The following table contains the volume per atom and density of states near the Fermi level of 10 crystals that contain aluminium. These values were obtained by calculation with MS-PBEl, run in VASP.

```
crystal,structure,volume per atom (Å³),DOS within 0.2 eV of the Fermi level (states/eV per atom)
BaAl2SnO6,P4/mmm,10.9,0.2
AlNi4,I4/m,10.9,1.4
AlNi,CsCl type,11.9,0.4
V3Al2WC2,P3m1,12.3,0.5
AlPt,CsCl type,14.4,0.3
AlPd4,I4/m,14.5,0.6
AlPt4,I4/m,14.7,1.1
Al4CuIr,I422,15.1,0.4
TiTaAl4,Amm2,16.0,0.4
Zr2AlSi2,Immm,17.2,0.4
```

The highest density of states near the Fermi level in the table was that of AlNi4 (1.4 states/eV per atom), and the lowest was that of BaAl2SnO6 (0.2 states/eV per atom). The density of states near the Fermi level and the volume per atom did not appear to be related in any clear way for these crystals.